This table collects calculated density of states near the Fermi level, distance to the site's neighbours, change in volume per atom and substitution energy for 6 point defects in crystals that contain oxygen, obtained with r2SCAN in the unnamed plane-wave code.

```
crystal  crystal structure                      defect  DOS within 0.4 eV of the Fermi level (states/eV per atom)  mean distance to neighbours (Å)  change in volume (%)  substitution energy (eV)
BaRuO3                R-3m  Se-doped, cell of 30 atoms                                                      0.581                            2.390                  6.12                       3.9
Cu4O3             I4_1/amd  Cd-doped, cell of 28 atoms                                                      0.138                            2.200                  3.53                      −0.4
TiIrO4                Cmmm  In-doped, cell of 24 atoms                                                      0.353                            2.116                  2.26                      −1.9
IrO2                rutile  Zn-doped, cell of 24 atoms                                                      0.468                            2.026                 −0.06                      −0.7
MgCu2O3               Pmmn   C-doped, cell of 48 atoms                                                      0.365                            1.952                  0.17                       6.2
RuO2              P4_2/mnm   N-doped, cell of 24 atoms                                                      0.566                            1.887                  0.36                       2.6
```

As a tendency, the change in volume per atom grows with the distance to the site's neighbours across these crystals. Compare Zn-doped IrO2 and N-doped RuO2: the distance to the site's neighbours is 2.026 Å for Zn-doped IrO2 and 1.887 Å for N-doped RuO2, yet the change in volume per atom of Zn-doped IrO2, −0.06 %, is smaller than that of N-doped RuO2, 0.36 %. The change in volume per atom ranges from −0.06 % for Zn-doped IrO2 to 6.12 % for Se-doped BaRuO3. The defects are neutral, and their energies refer to atoms exchanged with the pure elements.